Summary of computed effective hole mass, formation energy, volume per atom and density for crystals of four elements

For 12 crystals of four elements, the effective hole mass, formation energy, volume per atom and density were calculated with SCAN using VASP. The results are given in the table below.

```
crystal,structure,hole mass (mₑ),formation energy (eV/atom),volume per atom (Å³),density (g/cm³)
SiGeSn2O8,Immm,1.4,-2.076,10.270,6.3
Zr4NiPt3Ge4,R3m,0.5,-1.209,18.569,9.7
Y2AlGaN4,I-4,1.2,-1.352,12.982,5.3
AlTlAsP,R3m,0.1,-0.225,24.747,5.7
SrNbAsO6,P312,5.8,-2.465,13.644,4.8
LuYAl2O6,P-3m1,1.3,-3.621,11.474,6.0
AlAuAsCl,R3m,0.4,-0.516,24.692,5.6
LuScAl2Se6,P2_1/c,0.4,-1.299,23.151,5.4
Mg4HfSiO8,F-43m,2.7,-3.217,10.322,5.0
Al2BAsP2,I-4m2,0.3,-0.340,17.996,3.1
AlGaInP3,P3m1,0.3,-0.482,21.958,3.8
Mg4SiGeO8,F-43m,2.1,-2.881,9.615,4.0
```

In most cases, a higher formation energy was accompanied by a smaller effective hole mass. For SrNbAsO6 and LuYAl2O6, the relation was reversed: SrNbAsO6 had the higher formation energy (−2.465 eV/atom, compared with −3.621 eV/atom), yet its effective hole mass (5.8 mₑ) was larger than that of LuYAl2O6 (1.3 mₑ).

Among these crystals, the formation energy reached its maximum of −0.225 eV/atom for AlTlAsP and its minimum of −3.621 eV/atom for LuYAl2O6. The 5 crystals that contain oxygen had a mean formation energy of −2.852 eV/atom, compared with −0.775 eV/atom for the remainder.

Not all of the crystals considered here are known to be accessible in practice, since some exist only on paper, and calculations of this kind do not settle the question.